Films with (100) faces that contain cobalt: surface energy and work function

For 7 films with (100) faces that contain cobalt, the surface energy and work function were calculated with PBEsol using GPAW 26.7.0 with local orbitals, and the results are collected in the following table.

| crystal | crystal structure | film | surface energy (J/m²) | work function (eV) |
|---|---|---|---|---|
| CoIrGe2(100) | P2_1 | 4.7 Å | 1.45 | 4.68 |
| Co2W2SeC(100) | Pmn2_1 | 5.7 Å | 1.92 | 4.66 |
| CoRuSi2(100) | P2_1 | 9.1 Å | 2.78 | 4.51 |
| NbCo2SbS2(100) | Pmn2_1 | 7.2 Å | 0.43 | 4.50 |
| Co2SiGe(100) | P2_1 | 8.9 Å | 1.95 | 4.48 |
| CoB(100) | Pnma | 5.1 Å | 3.90 | 4.01 |
| FeCo(100) | Cmmm | 5.6 Å | 3.66 | 3.58 |

The surface energy and the work function tend to move in opposite directions: most crystals with a higher surface energy have a smaller work function. A case that does not fit is that of Co2W2SeC(100) and NbCo2SbS2(100). The surface energy is 1.92 J/m² for Co2W2SeC(100) and 0.43 J/m² for NbCo2SbS2(100), and the work function is 4.66 eV and 4.50 eV, so the crystal with the higher surface energy here has the larger work function. In this set, CoIrGe2(100) stands at the top in work function, with 4.68 eV, and FeCo(100) at the bottom, with 3.58 eV.